Table of distance to the site's neighbours and change in volume per atom for point defects in crystals that contain carbon

Calculated quantities: distance to the site's neighbours and change in volume per atom. Set: 16 point defects in crystals that contain carbon. Method: MACE-MPA-0. Program: MACE.

```
crystal      crystal structure                                                                defect  mean distance to neighbours (Å)  change in volume (%)
Ti3VAl2C2                 P3m1                                                                 25% N                             2.06                -0.870
Na2PdC2                  P-3m1  Ca-doped, −1.2% biaxial strain in the (0001) plane, cell of 30 atoms                             2.60                 0.389
Hf2CN                    P-3m1                                            Zr-doped, cell of 36 atoms                             2.32                 0.239
Ti3Ta3Al2C4               P3m1                                                              16.7% Hf                             2.28                 1.875
ZrTa2C3                  P-3m1                                            Sc-doped, cell of 24 atoms                             2.32                -0.396
HfTiC                      R3m                       25% P, +0.5% biaxial strain in the (0001) plane                             2.38                 1.837
Zr2Hf2CN3                  R3m                                             S-doped, cell of 32 atoms                             2.46                 2.372
Si3GeC                      Cm                                             B-doped, cell of 30 atoms                             2.02                 0.893
NiCO3                     R-3c                                                               16.7% N                             1.32                 3.347
Ti2CN                     R-3m                                                              6.25% Pb                             2.26                 2.502
CO2                       Ima2                                                               4.17% P                             1.90                 3.759
Hf3CN2                    P2/m                                             S-doped, cell of 24 atoms                             2.43                 3.070
SiC2                      P3m1                                                                25% Ga                             2.25                21.451
Zr2Hf2C3N                 R-3m                                            Cl-doped, cell of 32 atoms                             2.52                 1.914
Ti2GaC                P6_3/mmc                                                                25% Si                             2.58                 4.540
Si3Ge2C                     Cm                                             B-doped, cell of 36 atoms                             2.05                 0.718
```

No clear relation between distance to the site's neighbours and change in volume per atom is seen in this table. The distance to the site's neighbours is almost equal for Ti3Ta3Al2C4 with 16.7% Hf (2.28 Å) and SiC2 with 25% Ga (2.25 Å). The change in volume per atom, however, differs clearly: 1.875 % against 21.451 %.